**A table of lattice parameter c and volume per atom for crystals of space group P-31m**

The 10 crystals of space group P-31m in the table were treated with PBE in SIESTA, and their lattice parameter c and volume per atom are given as calculated. The mean atomic mass is independent of the calculations, being determined by the formula.

| crystal | c (Å) | volume per atom (Å³) | mean atomic mass (u) |
|---|---|---|---|
| Li2ZrF6 | 4.6927 | 11.642 | 24.34 |
| Li2SnF6 | 4.6356 | 11.562 | 27.40 |
| Li2HfF6 | 4.6753 | 11.545 | 34.04 |
| SrAs2O6 | 5.5044 | 13.312 | 37.05 |
| V2N | 4.5543 | 10.547 | 38.63 |
| Cr2N | 4.4164 | 9.675 | 39.33 |
| Fe2N | 4.3376 | 9.386 | 41.90 |
| Mn6O | 3.9681 | 10.223 | 49.38 |
| Nb2N | 5.0001 | 13.623 | 66.61 |
| Ta2N | 4.9623 | 13.492 | 125.30 |

No crystal in the table exceeds SrAs2O6 in lattice parameter c, at 5.5044 Å, and none falls below Mn6O, at 3.9681 Å. Crystals with a larger volume per atom tend to have a larger lattice parameter c as well. Li2SnF6 is an exception: its volume per atom is larger than that of Li2HfF6 (11.562 Å³ against 11.545 Å³), yet its lattice parameter c is smaller (4.6356 Å against 4.6753 Å). Along the series V2N 4.5543 Å, Nb2N 5.0001 Å, Ta2N 4.9623 Å, only one element changes, moving down a group, but the lattice parameter c does not change in one direction.